**Crystals of space group R3m that contain phosphorus, calculated mean nearest-neighbour distance, density, minimum optical phonon frequency and maximum zone-centre phonon frequency without LO shift**

Below are mean nearest-neighbour distance, density, minimum optical phonon frequency and maximum zone-centre phonon frequency without LO shift of 12 crystals of space group R3m that contain phosphorus. All values were calculated with PBEsol in the unnamed plane-wave code.

```
crystal	mean nearest-neighbour distance (Å)	density (g/cm³)	min. optical phonon at Γ (cm⁻¹)	max. phonon at Γ, no LO shift (cm⁻¹)
Al5AsP3N	2.233	2.8	59.89	680.0
Al8As4P3N	2.254	3.2	66.60	466.7
Al2GaInP4	2.379	3.5	51.42	455.9
AlGa3P4	2.357	3.7	63.89	446.3
GaB4AsP4	2.005	3.9	81.03	765.5
Al2Ga3SbP4	2.382	3.9	39.87	436.1
GaIn3P4	2.471	4.6	44.48	357.5
BSbAsP	2.137	4.9	57.70	607.8
AlIn6Sb4P3	2.627	5.2	22.05	315.5
In5AsP3N	2.436	5.3	32.55	495.0
In4SbAsP2	2.594	5.3	28.44	309.4
TlBAsP	2.149	6.8	43.61	706.1
```

On the whole, density runs against minimum optical phonon frequency: the higher the minimum optical phonon frequency, the lower the density, with exceptions. One exception: the minimum optical phonon frequency of GaB4AsP4 is higher than that of Al5AsP3N, 81.03 cm⁻¹ against 59.89 cm⁻¹, yet its density, 3.9 g/cm³, is higher than 2.8 g/cm³. The same holds for TlBAsP and AlIn6Sb4P3, with 43.61 cm⁻¹ and 22.05 cm⁻¹ for minimum optical phonon frequency, and 6.8 g/cm³ and 5.2 g/cm³ for density. So TlBAsP combines the higher minimum optical phonon frequency with the higher density.

These calculations do not show whether all of these crystals can be made. Some exist only on paper.